In this section I turn to 12 crystals that contain silicon. Their density and longitudinal speed of sound, as listed below, come from calculations with r2SCAN that I carried out in the unnamed plane-wave code.

| crystal | structure | density (g/cm³) | longitudinal speed of sound (km/s) |
|---|---|---|---|
| SiSn5 | P-3m1 | 5.28 | 4.026 |
| NbMoSi | P3m1 | 7.24 | 5.759 |
| LiCoIrSi | P3m1 | 10.73 | 6.034 |
| Si3Sn | P3m1 | 3.59 | 6.383 |
| AgSi2P3 | Cm | 3.67 | 6.490 |
| ZnFe2Co4Si | P4/nmm | 8.27 | 6.523 |
| Co2SiGe | P2_1 | 8.06 | 6.588 |
| Mo2SiGe3 | Amm2 | 8.29 | 6.956 |
| TaNbW2Si8 | P-1 | 8.58 | 7.182 |
| Si7Ge3SnC5 | Cm | 4.24 | 7.409 |
| CoSi2 | I4/mmm | 5.44 | 7.511 |
| Si7Ge | Pm | 2.73 | 8.175 |

The highest density in the table belongs to LiCoIrSi and the lowest to Si7Ge. Between density and longitudinal speed of sound the table shows no evident connection.